## Mean nearest-neighbour distance and surface energy of films with (100) faces

All mean nearest-neighbour distance and surface energy values in the following table come from PET-MAD-S 1.6 calculations in UPET 0.3.1. The table covers 8 films with (100) faces.

```
crystal	crystal structure	film	mean nearest-neighbour distance (Å)	surface energy (J/m²)
GaSb(100)	I-4m2	16.6 Å	2.82	0.42
Sc2GeTe4(100)	I-4m2	8.8 Å	2.81	0.26
TiPt(100)	Pmma	9.3 Å	2.65	1.90
W2Mo3(100)	C2/m	6.4 Å	2.58	3.36
ZrHfSiGe(100)	Pmn2_1	5.7 Å	2.58	1.78
WMoSi4(100)	P4/nmm	8.1 Å	2.55	2.87
Ga3In2As5(100)	I-4m2	4.1 Å	2.45	0.51
Mg3Br4F2(100)	I4/mmm	15.4 Å	2.27	0.16
```

Among these crystals, knowing the mean nearest-neighbour distance tells me little about the surface energy. Of all entries, W2Mo3(100) has the highest surface energy, at 3.36 J/m², and Mg3Br4F2(100) the lowest, at 0.16 J/m².